What follows are calculated band gap and effective electron mass for 6 crystals that contain germanium. I did the calculations in VASP 6.6.1 at the r2SCAN level. I should mention that the geometries were relaxed beforehand with PBE+D3(BJ). Keep in mind that the mean atomic mass is not a computed result. It is fixed by the composition.

| crystal | band gap (eV) | mean atomic mass (u) | electron mass (mₑ) |
|---|---|---|---|
| LaYGeI2 (R3m) | 0.48 | 110.8 | 0.41 |
| GeSn3Se8 (P2/m) | 0.33 | 88.4 | 0.40 |
| GeSn2Se6 (P-31m) | 0.40 | 87.1 | 0.28 |
| MgGeBr6 (R3) | 1.74 | 72.0 | 0.72 |
| GeSnSe2S2 (Pm) | 0.52 | 68.9 | 0.42 |
| GeSnS4 (P2/m) | 1.10 | 53.3 | 0.51 |

There is a loose tendency for crystals with a larger effective electron mass to have a larger band gap too. An exception I noticed is GeSn3Se8: its effective electron mass of 0.40 mₑ is above the 0.28 mₑ of GeSn2Se6, but its band gap, 0.33 eV, is smaller than the 0.40 eV I get for GeSn2Se6. Split by whether they contain selenium, the crystals give mean band gaps of 0.42 eV (those 3) and 1.11 eV (the rest).